Calculations with PBE in FLEUR gave the minimum direct gaps shown here for 8 crystals that contain mercury. The crystal structures were relaxed beforehand with r2SCAN. Unlike the other quantities, the mean atomic mass requires no calculation beyond the formula.

```
crystal     structure  minimum direct gap (eV)  mean atomic mass (u)
CdHgS2            R3m                     0.17                 94.28
Na2HgS2        I4/mmm                     1.87                 62.14
BeHgS2            R3m                     0.85                 68.43
MgCdHgSe3        P3m1                     0.28                 95.70
MgHgS2            R3m                     0.78                 72.25
Cd3HgSe2S2       P3m1                     0.26                 94.99
HgPbS2         I4/mcm                     0.22                117.98
Na2HgO2        I4/mmm                     1.86                 55.71
```

The table shows a tendency for the mean atomic mass to be lower in crystals whose minimum direct gap is larger. An exception is MgCdHgSe3: its minimum direct gap is larger than that of CdHgS2 (0.28 eV against 0.17 eV), but its mean atomic mass is higher (95.70 u against 94.28 u).